Below are calculated maximum atomic spin moment and formation energy for 7 crystals that contain gadolinium. The method throughout is PBE+U, and the code is VASP. The mean atomic mass column is taken from the formula, not from any of the runs.

```
crystal,max. spin moment of an atom (μB),mean atomic mass (u),formation energy (eV/atom)
GdCo3Si2 (Imma),6.91,65.04,-0.69
Gd2Ni2RuB6 (Cmmm),6.87,54.35,-0.49
Gd12Ni6Pb (Im-3),6.98,128.76,-0.31
Gd3Al10Ga2 (Imm2),6.95,58.73,-0.25
GdGa9Fe2 (P6/mmm),6.99,74.70,-0.22
Gd3CoNi (C2/m),7.08,117.88,-0.22
GdMg2Cd5 (Cmcm),7.02,95.99,-0.15
```

Of all the entries, Gd3CoNi has the largest maximum atomic spin moment, at 7.08 μB, and Gd2Ni2RuB6 has the smallest, at 6.87 μB. Crystals with a larger maximum atomic spin moment tend to have a higher formation energy as well, though this is a tendency and not a strict rule. For GdCo3Si2 and Gd2Ni2RuB6 the rule breaks down. The maximum atomic spin moment is 6.91 μB for GdCo3Si2 and 6.87 μB for Gd2Ni2RuB6, while the formation energy is −0.69 eV/atom for GdCo3Si2 and −0.49 eV/atom for Gd2Ni2RuB6, so the formation energy of GdCo3Si2 is lower.